## Crystals that contain potassium and their c-axis thermal expansion coefficient at 300 K, elastic constant C13 and entropy at 298 K

The table below holds 11 crystals that contain potassium. Its columns give the c-axis thermal expansion coefficient at 300 K, elastic constant C13 and entropy at 298 K. The values come from calculations with PBEsol in VASP.

\begin{tabular}{lrrr}
\hline
crystal & c-axis thermal expansion coefficient at 300 K (×10⁻⁶/K) & C13 (GPa) & entropy at 298 K (J/(K·mol of atoms)) \\
\hline
K4CdP2 (R-3m) & 9 & 8 & 42.6 \\
K3Cu3P2 (R-3m) & 8 & 22 & 37.5 \\
KZnSb (P6\_3/mmc) & 51 & 8 & 43.8 \\
K2PtC2 (P-3m1) & -7 & 10 & 33.1 \\
K4CdBi2 (R-3m) & 10 & 6 & 53.3 \\
KSnP (P6\_3mc) & 27 & 16 & 37.7 \\
K4ZnAsP (R3m) & 12 & 8 & 43.2 \\
K4ZnP2 (R-3m) & 11 & 8 & 41.1 \\
K2HgO2 (I4/mmm) & 9 & 21 & 34.6 \\
KScO2 (R-3m) & 15 & 43 & 20.5 \\
KMgSb (P4/nmm) & 23 & 14 & 39.4 \\
\hline
\end{tabular}

The range of the entropy at 298 K runs from 20.5 J/(K·mol of atoms) for KScO2 to 53.3 J/(K·mol of atoms) for K4CdBi2. Look at the entropy at 298 K and the elastic constant C13 side by side. Where the entropy at 298 K is higher, the elastic constant C13 is mostly lower. One exception is K3Cu3P2 against K2PtC2. K3Cu3P2 has the higher entropy at 298 K (37.5 J/(K·mol of atoms) against 33.1 J/(K·mol of atoms)). Yet its elastic constant C13 is higher: 22 GPa against 10 GPa.